Below you'll find the surface energy and mean nearest-neighbour distance of 13 films with (11-20) faces. Everything was calculated in UPET 0.3.1 at the PET-MAD-S 1.6+D3(BJ) level.

| crystal | crystal structure | film | surface energy (J/m²) | mean nearest-neighbour distance (Å) |
|---|---|---|---|---|
| Zr2AuIrSn2(11-20) | R3m | 6.8 Å | 2.0 | 2.6901 |
| Al2InSb3(11-20) | P3m1 | 6.7 Å | 0.7 | 2.6733 |
| AlIn4Sb2P3(11-20) | R3m | 6.4 Å | 0.7 | 2.5290 |
| Cd2PCl(11-20) | P3m1 | 4.3 Å | 0.3 | 2.4613 |
| Zn2TeSe(11-20) | P3m1 | 6.2 Å | 0.5 | 2.4455 |
| Al5SbAs3P(11-20) | R3m | 8.2 Å | 0.9 | 2.4221 |
| GaAlAs2(11-20) | P3m1 | 8.0 Å | 0.8 | 2.4177 |
| Zn4CdSe5(11-20) | R3m | 8.1 Å | 0.5 | 2.4172 |
| CdZnS2(11-20) | P3m1 | 7.9 Å | 0.5 | 2.3313 |
| ZnS(11-20) | P6_3mc | 3.8 Å | 0.6 | 2.2458 |
| YAlN2(11-20) | R-3m | 9.6 Å | 2.1 | 1.9926 |
| GaIn3N4(11-20) | R3m | 3.4 Å | 1.4 | 1.9604 |
| KBrO3(11-20) | R3m | 5.9 Å | 0.3 | 1.8689 |

As far as this table goes, surface energy and mean nearest-neighbour distance look unrelated.